**Values of elastic constant C11, heat capacity at 300 K and elastic constant C13 obtained for crystals that contain cadmium**

For 10 crystals that contain cadmium, the elastic constant C11, heat capacity at 300 K and elastic constant C13 were calculated with PBEsol using VASP, and the results are given in the following table.

```
crystal   structure  C11 (GPa)  isobaric heat capacity at 300 K (J/(K·mol of atoms))  C13 (GPa)
KCdBi        P4/nmm      44.37                                                 25.38      13.11
Hf2Cd        I4/mmm     193.44                                                 25.11      79.48
MgCd2Te3       P3m1      61.63                                                 24.10      27.15
Cd2TeS        P-4m2      76.93                                                 23.90      43.76
Cd2SeS         P3m1      79.98                                                 23.66      40.85
Mg2CdS3       I-4m2      90.16                                                 22.37      52.81
CdO        P4_2/mnm      92.48                                                 21.33      97.39
ZnCdO2         P3m1     142.80                                                 20.86      97.75
ZrCdO3          R-3     268.41                                                 20.39      95.98
CdCN2          R-3m     119.90                                                 17.71      81.79
```

The heat capacity at 300 K and the elastic constant C13 generally moved in opposite directions: a higher heat capacity at 300 K mostly went with a lower elastic constant C13. Compared with Cd2SeS, Hf2Cd had a higher heat capacity at 300 K, 25.11 J/(K·mol of atoms) against 23.66 J/(K·mol of atoms), and yet a higher elastic constant C13, 79.48 GPa against 40.85 GPa, contrary to the tendency. Averaged over the 3 crystals that contain oxygen, the heat capacity at 300 K was 20.86 J/(K·mol of atoms), and over the remaining ones 23.18 J/(K·mol of atoms).